**Overview of band gap, lattice parameter a and density in crystals of space group Pmm2 that contain arsenic**

The band gap, lattice parameter a and density shown here for 10 crystals of space group Pmm2 that contain arsenic come from TPSS calculations run in VASP 6.6.1.

| crystal | band gap (eV) | a (Å) | density (g/cm³) |
|---|---|---|---|
| In4AsN3 | 0.00 | 3.70 | 6.438 |
| GaBSbAs | 0.00 | 3.82 | 5.524 |
| GaInSbAs | 0.00 | 4.33 | 5.399 |
| GaIn3SbAs3 | 0.00 | 4.35 | 5.383 |
| InBAsP | 0.00 | 3.45 | 5.020 |
| GaInAsP | 0.28 | 4.09 | 4.885 |
| AlInSbAs | 0.24 | 4.33 | 4.806 |
| BaPbAsI | 0.22 | 4.51 | 4.401 |
| BaPbAsBr | 0.33 | 4.45 | 4.305 |
| AlInAsP | 1.13 | 4.09 | 4.182 |

- In most cases, the crystals whose band gap is larger have a lower density.
- Compared with BaPbAsI, GaInAsP has the larger band gap (0.28 eV against 0.22 eV), yet its density, at 4.885 g/cm³ against 4.401 g/cm³, is higher.
- A mean band gap of 0.47 eV is found for the 3 crystals that contain phosphorus, against 0.11 eV for the others.